Covered here: 11 films that contain germanium, each with its ionisation energy and electron affinity as calculated by LDA in Quantum ESPRESSO 7.5. Structures used here were relaxed beforehand with PBEsol.

```
crystal           crystal structure                               film  ionisation energy (eV)  electron affinity (eV)
SiGeO4(110)                  I4_1md                              8.6 Å                   8.730                   5.785
GeO2(110)                    rutile                             12.5 Å                   8.212                   6.853
SiGe3Br(010)                      –  13 Å, H-capped, Br at the surface                   5.516                   5.442
ZnGeAsP(11-20)                  R3m                              7.8 Å                   5.263                   4.910
GeSiC2(11-20)                   R3m                    9.5 Å, H-capped                   4.946                   2.863
SiGeSn(100)                    C2/m                    6.2 Å, H-capped                   4.829                   3.887
Si5Ge(100)                     Imm2                    7.8 Å, H-capped                   4.824                   3.736
Sc2GeTe2Se2(100)               Imm2                              8.4 Å                   4.776                   4.371
SiGe(11-20)                    R-3m                    7.9 Å, H-capped                   4.713                   3.596
SiGe2(11-20)                   P3m1                    7.9 Å, H-capped                   4.666                   3.519
GeTe(100)                         –            12 Å, Ge at the surface                   4.451                   4.010
```

Crystals with a larger electron affinity mostly have a higher ionisation energy as well, though not without exceptions. GeTe(100) and GeSiC2(11-20) run against this tendency: GeTe(100) has the larger electron affinity of the two (4.010 eV against 2.863 eV), yet its ionisation energy is lower (4.451 eV against 4.946 eV). SiGeO4(110) has the highest ionisation energy in the table, at 8.730 eV, and GeTe(100) the lowest, at 4.451 eV.